# Calculated band gap and maximum zone-centre phonon frequency without LO shift for crystals that contain fluorine

What follows is a table of 9 crystals that contain fluorine. For each, the band gap and maximum zone-centre phonon frequency without LO shift come from calculations with LDA, carried out in GPAW.

| crystal | band gap (eV) | max. phonon at Γ, no LO shift (cm⁻¹) |
|---|---|---|
| BaLiF3 (cubic perovskite) | 6.6 | 445.6 |
| BaClF (half-Heusler) | 5.8 | 218.6 |
| CsSnF3 (cubic perovskite) | 1.0 | 125.7 |
| TaVF (Cm) | 0.0 | 419.9 |
| Cs2TlNiF6 (Fm-3m) | 0.0 | 458.8 |
| Cs2InBiF6 (Fm-3m) | 1.4 | 428.0 |
| MgZnF4 (Cmmm) | 4.8 | 534.6 |
| PbClF (half-Heusler) | 3.6 | 211.0 |
| Cs2TlBiF6 (Fm-3m) | 2.3 | 470.1 |

Of all the crystals in the table, MgZnF4 has the highest maximum zone-centre phonon frequency without LO shift, at 534.6 cm⁻¹, and CsSnF3 has the lowest, at 125.7 cm⁻¹. In this table, the maximum zone-centre phonon frequency without LO shift and the band gap show no clear relation to each other.